This record gives calculated mean nearest-neighbour distance and formation energy for 12 crystals of space group P4mm. The calculations were run in the unnamed code with HSE06.

```
crystal     mean nearest-neighbour distance (Å)  formation energy (eV/atom)
Nb2V2CN3                                   2.04                      -0.873
KNbO3                                      2.08                      -2.593
TiNbCN                                     2.14                      -1.163
HfTiCN                                     2.18                      -1.411
Hf2Nb2CN3                                  2.18                      -1.336
Zr2Nb2CN3                                  2.19                      -1.353
Ni2Pt2SiGe                                 2.34                      -0.639
Ni2Pd2SiGe                                 2.34                      -0.673
Ni2Ir2SiGe                                 2.34                      -0.380
Ti2V2SiGe                                  2.54                      -0.741
TaVSi2As2                                  2.55                      -0.573
Zr2Ti2SiGe                                 2.62                      -0.462
```

In most cases, the crystals with the larger mean nearest-neighbour distance also showed the higher formation energy. The trend did not hold for HfTiCN compared with Nb2V2CN3. Although HfTiCN had the larger mean nearest-neighbour distance (2.18 Å versus 2.04 Å), its formation energy (-1.411 eV/atom) was lower than that of Nb2V2CN3 (-0.873 eV/atom). A mean formation energy of -0.578 eV/atom was found for the 6 crystals that contain silicon, compared with -1.455 eV/atom for the remainder. The formation energy ranged from -2.593 eV/atom for KNbO3 to -0.380 eV/atom for Ni2Ir2SiGe.